Calculated values of the volume per atom and elastic constant C33 are given below for 8 crystals of three elements. They were obtained with SevenNet-l3i5, using SevenNet 0.13.0.

```
crystal   structure  volume per atom (Å³)  C33 (GPa)
Sc2AlBi3      P-6m2                 28.03      59.04
HfMo2C3       P-3m1                 11.08     402.36
Sr2AsF       P4/mmm                 26.53      80.15
La3ScO6          R3                 15.99     118.62
Cu2BrCl        P3m1                 21.39      71.10
AlInO2         R-3m                 11.97     303.55
ZrSnSe4       P-4m2                 25.54      72.46
Co3WSi4          R3                 12.08     311.81
```

The elastic constant C33 ranges from 59.04 GPa for Sc2AlBi3 to 402.36 GPa for HfMo2C3. Crystals with a larger volume per atom tend to have a lower elastic constant C33. An exception is provided by Sr2AsF and Cu2BrCl. The volume per atom is larger for Sr2AsF, at 26.53 Å³ compared with 21.39 Å³, yet the elastic constant C33 of Sr2AsF is higher, at 80.15 GPa compared with 71.10 GPa.